**Computed band gap and formation energy: crystals that contain sulfur**

The band gap and formation energy shown here for 17 crystals that contain sulfur are calculated values. VASP was used, with r2SCAN as the method. The mean atomic mass is derived from the formula of each crystal rather than calculated.

| crystal | structure | band gap (eV) | formation energy (eV/atom) | mean atomic mass (u) |
|---|---|---|---|---|
| K3SbS4 | I-43m | 2.668 | -1.070 | 45.91 |
| Zn8Se3S5 | P3m1 | 2.028 | -0.919 | 57.52 |
| Mg5HgS6 | P3m1 | 1.795 | -1.411 | 42.87 |
| Ag2GePbS4 | Ama2 | 1.719 | -0.415 | 77.98 |
| BaAg2S2 | P-3m1 | 1.280 | -1.033 | 83.44 |
| ZrHfS4 | Pmmn | 1.181 | -1.556 | 66.33 |
| GaInAg2S4 | I-42m | 0.855 | -0.590 | 66.07 |
| Be2Hg2SeS3 | P3m1 | 0.784 | -0.516 | 74.29 |
| Pb7SeS6 | C2/m | 0.694 | -0.675 | 122.98 |
| SnPb2Te2S | Cm | 0.615 | -0.442 | 136.73 |
| In2Cu2TeS3 | C2 | 0.356 | -0.551 | 72.56 |
| Ge8Te3Se2S3 | C2/m | 0.220 | -0.067 | 76.12 |
| Hg3TeS2 | P3m1 | 0.000 | -0.156 | 132.25 |
| Ge6SeS5 | P2/m | 0.000 | -0.142 | 56.25 |
| Co4Se3S5 | R3 | 0.000 | -0.320 | 52.75 |
| Cd4TeSe2S | Pmmm | 0.000 | -0.575 | 95.91 |
| CuAsS | Pnma | 0.000 | -0.253 | 56.84 |

Band gap and formation energy tend to run in opposite directions: where the band gap is larger, the formation energy is mostly lower. An exception is found for Ag2GePbS4 and Pb7SeS6: the band gap of Ag2GePbS4 is larger (1.719 eV against 0.694 eV), yet its formation energy is higher (-0.415 eV/atom against -0.675 eV/atom). The tendency is also broken by Zn8Se3S5 and ZrHfS4. With 2.028 eV, the band gap of Zn8Se3S5 is larger than the 1.181 eV of ZrHfS4, whereas its formation energy of -0.919 eV/atom is higher than the -1.556 eV/atom of ZrHfS4.